# Calculated values of mean nearest-neighbour distance and density for crystals of four elements

Calculations with PET-OMat-S+D3(BJ) in UPET 0.3.1 yield the mean nearest-neighbour distance and density for 10 crystals of four elements. These values make up the table. The mean atomic mass is not a result of the calculations. It follows directly from the formula.

| crystal | structure | mean nearest-neighbour distance (Å) | density (g/cm³) | mean atomic mass (u) |
|---|---|---|---|---|
| Li6HS2Br | C2 | 2.114 | 1.90 | 18.7 |
| Be2CdHgS4 | P3m1 | 2.229 | 4.95 | 57.4 |
| AlInBiAs | R3m | 2.578 | 5.83 | 106.4 |
| Al2PBrCl2 | P2/m | 2.261 | 2.49 | 39.3 |
| BiPN2Cl4 | Cm | 1.982 | 3.35 | 51.2 |
| Sr2CeSnO6 | P4/mmm | 2.261 | 5.74 | 53.0 |
| Sb3AsTe4Se2 | R3m | 2.908 | 6.36 | 110.9 |
| AlGaIn2As4 | P-42m | 2.515 | 5.08 | 78.3 |
| BaLaBiCl8 | C2 | 2.876 | 4.45 | 69.9 |
| LuCuAsI | P3m1 | 2.491 | 6.98 | 110.1 |

At 2.908 Å, the mean nearest-neighbour distance of Sb3AsTe4Se2 is the largest in the table. At the other end stands BiPN2Cl4, with 1.982 Å. As a rule, a larger mean nearest-neighbour distance goes with a higher mean atomic mass, though the rule need not hold for every pair. BaLaBiCl8 and LuCuAsI form an exception. The mean nearest-neighbour distance of BaLaBiCl8 (2.876 Å) is larger than that of LuCuAsI (2.491 Å). Even so, the mean atomic mass of BaLaBiCl8 (69.9 u) is lower than that of LuCuAsI (110.1 u). Sb3AsTe4Se2 and BaLaBiCl8 match closely in mean nearest-neighbour distance, at 2.908 Å and 2.876 Å respectively. Their mean atomic masses, 110.9 u and 69.9 u, do not.